Here we look at 9 crystals that contain zinc. The table shows their maximum zone-centre phonon frequency without LO shift, mean nearest-neighbour distance and formation energy. We calculated these values with r2SCAN, using the unnamed code.

```
crystal,"max. phonon at Γ, no LO shift (cm⁻¹)",mean nearest-neighbour distance (Å),formation energy (eV/atom)
ZnSnO3 (R-3),632.9,2.030,-1.7200
Zn3CdO4 (Pmm2),542.3,1.997,-1.4937
Mg5ZnSe6 (P4/mmm),280.8,2.699,-1.2992
ZrZnCu2Se4 (I-42m),262.5,2.446,-0.7653
ZnPbSe2 (Pmn2_1),222.3,2.542,-0.6795
ZnAgPt2 (Pmmm),193.7,2.713,-0.2851
ZnPbP2 (I-42d),333.2,2.439,-0.0884
Ta2ZnMo (Heusler),212.7,2.772,0.0131
ZnAl (P4/mmm),198.1,2.617,0.1229
```

- The maximum zone-centre phonon frequency without LO shift is highest for ZnSnO3. Its value is 632.9 cm⁻¹. The maximum zone-centre phonon frequency without LO shift is lowest for ZnAgPt2. Its value is 193.7 cm⁻¹.
- The mean nearest-neighbour distance and the maximum zone-centre phonon frequency without LO shift tend to move in opposite directions. Where the mean nearest-neighbour distance is larger, the maximum zone-centre phonon frequency without LO shift is usually lower. A few crystals may not follow this.
- Take Mg5ZnSe6 and ZnPbSe2 as a counterexample. Their mean nearest-neighbour distance values are 2.699 Å and 2.542 Å. Their maximum zone-centre phonon frequency without LO shift values are 280.8 cm⁻¹ and 222.3 cm⁻¹. So Mg5ZnSe6 has the larger mean nearest-neighbour distance, but its maximum zone-centre phonon frequency without LO shift is higher.